## Crystals of four elements: volume per atom and bulk modulus

The table lists the volume per atom and bulk modulus of 11 crystals of four elements. All values were calculated with SevenNet-0 in SevenNet. Whether every crystal listed here can be made is not shown by these calculations. Some are known only on paper.

| crystal | volume per atom (Å³) | bulk modulus (GPa) |
|---|---|---|
| Al3InSn2O8 (Cm) | 13.87 | 64.99 |
| GaIn2As2P (Imm2) | 26.31 | 52.09 |
| Sr2NbRuO6 (P4/mmm) | 13.23 | 158.15 |
| ZnCdGeO4 (Imma) | 12.24 | 131.55 |
| CoNiCuRu (I-4m2) | 11.86 | 201.97 |
| In2Ag3BiO6 (C2/m) | 16.43 | 93.40 |
| CoNiCu4Ag2 (P4/nmm) | 13.26 | 123.67 |
| ScAlGa2O6 (R-3) | 10.20 | 200.73 |
| Cd2Hg2Te3Se (Pmm2) | 35.13 | 35.99 |
| Cs2YTa2O8 (P4/mmm) | 17.89 | 55.51 |
| MnAl4CoNi4 (P4mm) | 11.94 | 143.34 |

Of all crystals listed, CoNiCuRu has the highest bulk modulus (201.97 GPa). Cd2Hg2Te3Se has the lowest bulk modulus (35.99 GPa). The volume per atom generally decreases with increasing bulk modulus. This holds for most, though not necessarily all, of the crystals. An example against the trend is Sr2NbRuO6. Its bulk modulus of 158.15 GPa exceeds the 131.55 GPa of ZnCdGeO4. Its volume per atom of 13.23 Å³ is nonetheless larger than that of ZnCdGeO4, which is 12.24 Å³. Splitting the table helps here. The 3 crystals that contain indium average 70.16 GPa in bulk modulus, and the rest average 131.36 GPa.